We have now calculated the mean nearest-neighbour distance and work function for 10 films with (111) faces, using PBE in Quantum ESPRESSO, and the results are collected in the table.

\begin{tabular}{lrrrr}
\hline
crystal & crystal structure & film & mean nearest-neighbour distance (Å) & work function (eV) \\
\hline
Co(111) & fcc & 8.1 Å & 2.430 & 5.0 \\
W(111) & bcc & 12.9 Å & 2.646 & 4.1 \\
Au(111) & bcc & 12.4 Å & 2.770 & 4.9 \\
PdPt3(111) & Cu3Au type & 11.4 Å & 2.784 & 5.6 \\
Pt(111) & fcc & 6.9 Å & 2.805 & 5.8 \\
Al(111) & fcc & 16.3 Å & 2.854 & 4.1 \\
Al3Sb2(111) & – & 12 Å, Sb at the surface & 2.858 & 4.1 \\
AgSn(111) & – & 10 Å, Sn at the surface & 2.934 & 3.8 \\
Sn(111) & fcc & 13.9 Å & 3.274 & 3.8 \\
La9InSn2(111) & – & 9 Å, Sn at the surface & 3.432 & 3.0 \\
\hline
\end{tabular}

As a rough rule here, the larger the mean nearest-neighbour distance, the smaller the work function. The trend does not hold for Pt(111) compared with W(111). With 2.805 Å against 2.646 Å, Pt(111) has the larger mean nearest-neighbour distance, but its work function of 5.8 eV is larger than that of W(111), which is 4.1 eV.

If we take only the 3 crystals that contain tin, their mean work function is 3.5 eV, while the rest of the table averages 4.8 eV. At the top end of the work function column is Pt(111) (5.8 eV), and at the bottom end is La9InSn2(111) (3.0 eV).